**Overview of the calculated longitudinal speed of sound, Debye temperature and bulk modulus of crystals of space group P31m**

The longitudinal speed of sound, Debye temperature and bulk modulus reported here for 10 crystals of space group P31m are calculated values. They were obtained with UPET, using PET-OMat-S.

| crystal | longitudinal speed of sound (km/s) | elastic Debye temperature (K) | bulk modulus (GPa) |
|---|---|---|---|
| Mg6Te5Se | 3.868 | 196.96 | 36.7 |
| Cd12TeSe2S9 | 3.837 | 203.90 | 49.4 |
| Ga6Sb3AsP2 | 4.400 | 282.17 | 53.5 |
| Si6GeSn5 | 4.924 | 322.50 | 55.2 |
| Al2In3BSb3P3 | 4.689 | 295.70 | 58.2 |
| ZrRuSb | 4.826 | 306.16 | 136.5 |
| Sc3Al3In5BN12 | 6.696 | 488.31 | 146.0 |
| SiGe5C6 | 8.210 | 749.37 | 166.9 |
| Al2GaB3N6 | 10.231 | 934.17 | 236.4 |
| Ta2Nb3WC3N3 | 6.750 | 552.30 | 314.1 |

Of the crystals listed, Al2GaB3N6 has the highest Debye temperature (934.17 K) and Mg6Te5Se the lowest Debye temperature (196.96 K). Where the Debye temperature is higher, the longitudinal speed of sound is mostly higher too. This trend is not followed by Cd12TeSe2S9 and Mg6Te5Se. For Cd12TeSe2S9, the Debye temperature is 203.90 K and the longitudinal speed of sound is 3.837 km/s, while for Mg6Te5Se they are 196.96 K and 3.868 km/s. Thus the Debye temperature of Cd12TeSe2S9 is higher, but its longitudinal speed of sound is lower. A mean Debye temperature of 658.26 K is obtained for the 3 crystals that contain nitrogen, compared with 336.68 K for the rest.